Volume per atom, minimum direct gap and density computed for a set of crystals that contain scandium

This table collects calculated volume per atom, minimum direct gap and density for 12 crystals that contain scandium, obtained with r2SCAN+rVV10 in the unnamed plane-wave code. The mean atomic mass follows from the chemical formula alone.

```
crystal	structure	mean atomic mass (u)	volume per atom (Å³)	minimum direct gap (eV)	density (g/cm³)
Sc2GeTe3Se	Imm2	89.19	27.4	0.6	5.399
Lu4ScAl2GaO12	R3	53.03	11.4	4.4	7.725
Sc2PBrCl2	P2/m	45.28	28.7	1.8	2.616
Sc2Ga5InN8	P-42m	41.59	12.5	2.4	5.519
Sc3GaN4	Pmmm	32.58	10.9	0.9	4.977
Sc4AlN5	C2/m	27.68	10.7	1.7	4.281
Sc2O3	Pna2_1	27.58	12.2	4.8	3.746
Sc2O3	C2/m	27.58	11.9	4.5	3.837
Sc2O3	R3m	27.58	12.2	4.1	3.766
NaLi2Sc3N3Cl3	Cm	26.68	14.7	3.9	3.007
ScHO	Fddd	20.65	11.1	2.6	3.087
Li12Sc4SO11	Amm2	16.83	11.6	0.3	2.408
```

The minimum direct gap and the mean atomic mass appear unrelated across these crystals. Sc2O3 (Pna2_1) has the largest minimum direct gap in the set, 4.8 eV, while Li12Sc4SO11 has the smallest minimum direct gap, 0.3 eV. The mean minimum direct gap is 3.5 eV for the 6 crystals that contain oxygen and 1.9 eV for the others. The calculations say nothing about whether each crystal can actually be made. Several of them are hypothetical.